The table collects the calculated maximum zone-centre phonon frequency without LO shift and density of 13 crystals of space group Amm2 that contain tin, obtained with PET-OMat-S as implemented in UPET. The mean atomic mass listed in the table is obtained from the formula alone, not from the calculations.

| crystal | max. phonon at Γ, no LO shift (cm⁻¹) | mean atomic mass (u) | density (g/cm³) |
|---|---|---|---|
| Mg6SnAs | 281 | 42 | 3.1 |
| Ni5AgSn2 | 242 | 80 | 9.6 |
| Si3SnC4 | 817 | 31 | 4.4 |
| SnPN3 | 1057 | 38 | 4.5 |
| Al13Co2Sn | 364 | 37 | 3.8 |
| WSnO5 | 863 | 55 | 6.2 |
| Co3Cu3Sn2 | 237 | 76 | 9.3 |
| CuAg3Au2Sn2 | 151 | 127 | 11.3 |
| Ni2CuAu3Sn2 | 250 | 126 | 12.2 |
| Cu2AuSn | 191 | 111 | 11.2 |
| In3Cu2Sn | 166 | 98 | 7.6 |
| Ni2CuSn | 243 | 75 | 9.3 |
| CuAuPd4Sn2 | 179 | 115 | 11.5 |

Across the table, a higher maximum zone-centre phonon frequency without LO shift mostly coincides with a lower mean atomic mass. The tendency does not hold for Ni2CuAu3Sn2 and Co3Cu3Sn2. With a maximum zone-centre phonon frequency without LO shift of 250 cm⁻¹, Ni2CuAu3Sn2 exceeds Co3Cu3Sn2 (237 cm⁻¹), but its mean atomic mass, 126 u, is higher than that of Co3Cu3Sn2, 76 u. Values of the maximum zone-centre phonon frequency without LO shift range from 151 cm⁻¹ for CuAg3Au2Sn2 to 1057 cm⁻¹ for SnPN3.